The following table contains the Fermi velocity and density of states near the Fermi level of 6 crystals of the CsCl type. These values were obtained by calculation with PBE+SOC, run in FLEUR MaX-R8.1. These calculations were based on structures that had earlier been relaxed with PBEsol. The mean atomic mass given in the table was not a result of the calculations but followed from the chemical formula.

```
crystal,mean atomic mass (u),mean Fermi velocity (×10⁵ m/s),DOS within 0.2 eV of the Fermi level (states/eV per atom)
VRu,76,3.10,1.5
HfRu,140,7.12,0.2
ScAg,76,4.29,0.8
ZrRu,96,6.39,0.3
ScRu,73,5.12,0.9
GaRu,85,4.75,0.9
```

The Fermi velocity ranged from 3.10 ×10⁵ m/s for VRu to 7.12 ×10⁵ m/s for HfRu. A lower Fermi velocity was usually found in the crystals whose density of states near the Fermi level was higher. This tendency did not hold for ScRu and ScAg. Although ScRu had the higher density of states near the Fermi level (0.9 states/eV per atom against 0.8 states/eV per atom), its Fermi velocity of 5.12 ×10⁵ m/s was higher than the 4.29 ×10⁵ m/s of ScAg.